For 8 single layers, the table gives ionisation energy, electron affinity and effective electron mass. The values come from PBEsol calculations that I run in GPAW 26.7.0. The structures come from an earlier relaxation with r2SCAN, not with the method used here.

| crystal | ionisation energy (eV) | electron affinity (eV) | electron mass (mₑ) |
|---|---|---|---|
| W2MoTe4Se2 | 4.8 | 3.739 | 0.416 |
| W2MoTe2Se2S2 | 5.1 | 3.731 | 0.407 |
| SnPHO3 | 6.0 | 1.753 | 2.076 |
| BiSbS3 | 5.8 | 5.025 | 0.199 |
| W2MoSe2S4 | 5.6 | 4.003 | 0.399 |
| BiSbSe3 | 5.5 | 4.850 | 0.122 |
| TiBr2 | 4.3 | 4.019 | 1.104 |
| BiSbTe3 | 5.1 | 4.287 | 0.095 |

Of all the crystals here, SnPHO3 comes out with the highest ionisation energy (6.0 eV), while TiBr2 has the lowest (4.3 eV). Sorting by effective electron mass does not bring the ionisation energy into any clear order in this set.